Substitution energy, change in volume per atom and distance to the site's neighbours across antimony-doped crystals

Here are substitution energy, change in volume per atom and distance to the site's neighbours for 15 antimony-doped crystals. None of these are measured. They were calculated with PBEsol in the unnamed code.

```
crystal     crystal structure                      defect  substitution energy (eV)  change in volume (%)  mean distance to neighbours (Å)
Cd5HgS6                  P3m1  Sb-doped, cell of 36 atoms                       2.6                  1.75                           2.7292
MgZn3Te4                 Pmm2  Sb-doped, cell of 32 atoms                       2.6                  2.73                           3.0133
Si2GeSnC2                Imm2  Sb-doped, cell of 30 atoms                       2.4                  3.62                           2.1156
NiSi                    P2_13  Sb-doped, cell of 32 atoms                       2.4                  3.42                           2.5712
Cu2GeS3                  Imm2  Sb-doped, cell of 30 atoms                       1.9                  2.75                           2.5068
Si4GeC3                  Amm2  Sb-doped, cell of 32 atoms                       1.8                  1.02                           2.4066
In2Ag2Se3S                 C2  Sb-doped, cell of 32 atoms                       1.6                  1.79                           2.7211
Si5SnC6                    Cm  Sb-doped, cell of 48 atoms                       1.0                 -0.22                           2.0631
CdGeAs2                 I-42d  Sb-doped, cell of 40 atoms                       1.0                  1.88                           2.6498
Ti3PbO7                P2_1/m  Sb-doped, cell of 44 atoms                       0.9                 -0.97                           2.2596
SrAgBiSe3              P2_1/m  Sb-doped, cell of 24 atoms                       0.4                 -0.75                           2.8895
GeSn2Te4                  P-1  Sb-doped, cell of 35 atoms                       0.3                  0.36                           3.0469
Bi                       R-3m  Sb-doped, cell of 32 atoms                       0.0                 -0.36                           3.2283
Th2Sn3Bi3                R-3m  Sb-doped, cell of 32 atoms                       0.0                  0.06                           3.3952
Ca3GeO                   Imma  Sb-doped, cell of 30 atoms                      -0.5                  0.64                           3.3630
```

- Crystals with a larger change in volume per atom mostly have a higher substitution energy as well.
- Sb-doped Ca3GeO and Sb-doped Ti3PbO7 are one exception. The change in volume per atom of Sb-doped Ca3GeO is larger (0.64 % against -0.97 %). But its substitution energy is lower (-0.5 eV against 0.9 eV).
- Sb-doped Cu2GeS3 versus Sb-doped Cd5HgS6 is likewise an exception. Change in volume per atom: 2.75 % for Sb-doped Cu2GeS3, 1.75 % for Sb-doped Cd5HgS6. So Sb-doped Cu2GeS3 has the larger change in volume per atom. Substitution energy: 1.9 eV for Sb-doped Cu2GeS3, 2.6 eV for Sb-doped Cd5HgS6. So its substitution energy is lower.
- Group the crystals. 3 of them contain bismuth, with a mean substitution energy of 0.1 eV. The others give a mean of 1.5 eV.